The table holds calculated elastic constant C44, elastic constant C12 and elastic constant C11 for 12 elemental crystals. The method was PET-OMat-S, and the program was UPET.

| crystal | structure | C44 (GPa) | C12 (GPa) | C11 (GPa) |
|---|---|---|---|---|
| K | bcc | 2.41 | 3.3 | 5.25 |
| Sr | bcc | 12.69 | 10.2 | 12.87 |
| Ac | fcc | 15.87 | 20.5 | 22.43 |
| Y | P6_3/mmc | 19.09 | 21.7 | 60.60 |
| C | R-3 | 451.65 | 24.5 | 1057.92 |
| Mg | I4/mmm | 31.43 | 36.2 | 29.23 |
| In | fcc | 21.04 | 38.4 | 26.82 |
| Al | hcp | 4.62 | 69.3 | 121.69 |
| Ag | hcp | 22.31 | 74.2 | 118.75 |
| Ag | fcc | 33.95 | 79.9 | 102.46 |
| Co | Fd-3m | 91.00 | 132.2 | 254.32 |
| Os | hcp | 233.61 | 220.7 | 686.36 |

Crystals with a higher elastic constant C11 mostly have a higher elastic constant C12 as well. C has a higher elastic constant C11 than Ag (fcc) (1057.92 GPa against 102.46 GPa). Yet its elastic constant C12 is lower: 24.5 GPa against 79.9 GPa.